For 13 films with (11-20) faces that contain phosphorus, the surface energy, ionisation energy, band gap and electron affinity were calculated with PBE using VASP 6.6.1, and the table gives the results.

| crystal | crystal structure | film | surface energy (J/m²) | ionisation energy (eV) | band gap (eV) | electron affinity (eV) |
|---|---|---|---|---|---|---|
| K4ZnP2(11-20) | R-3m | 8.5 Å | 0.3 | 2.8 | 0.28 | 2.50 |
| GaIn4P5(11-20) | R3m | 4.2 Å | 0.5 | 5.5 | 1.86 | 3.59 |
| Al2InP2N(11-20) | P3m1 | 3.7 Å | 0.2 | 5.7 | 2.10 | 3.64 |
| Ga2In2AsP3(11-20) | R3m | 8.2 Å | 0.5 | 5.2 | 1.31 | 3.88 |
| Al3B2As3P2(11-20) | R3m | 3.7 Å | 0.5 | 5.5 | 1.59 | 3.94 |
| Ga5As2P3(11-20) | R3m | 7.9 Å | 0.6 | 5.2 | 1.19 | 4.00 |
| GaInAsP(11-20) | R3m | 10.3 Å | 0.5 | 5.0 | 0.94 | 4.08 |
| In2AsP(11-20) | P3m1 | 10.7 Å | 0.4 | 5.1 | 0.96 | 4.17 |
| B2SbP(11-20) | P3m1 | 6.9 Å | 0.8 | 4.8 | 0.51 | 4.28 |
| Ga3AsPN(11-20) | P3m1 | 7.5 Å | 0.3 | 5.3 | 0.97 | 4.30 |
| GaP(11-20) | R-3m | 3.9 Å | 0.7 | 5.0 | 0.72 | 4.31 |
| In4P3N(11-20) | R3m | 10.2 Å | 0.4 | 5.1 | 0.52 | 4.60 |
| Ga5SbAs2P2(11-20) | R3m | 6.1 Å | 0.6 | 5.1 | 0.37 | 4.69 |

The largest band gap in the table belongs to Al2InP2N(11-20), at 2.10 eV, and the smallest to K4ZnP2(11-20), at 0.28 eV. Crystals with a larger band gap mostly have a higher ionisation energy as well. Compare GaInAsP(11-20) with Ga5SbAs2P2(11-20): the band gap is 0.94 eV against 0.37 eV, while the ionisation energy is 5.0 eV against 5.1 eV, so GaInAsP(11-20) has the lower ionisation energy despite the larger band gap.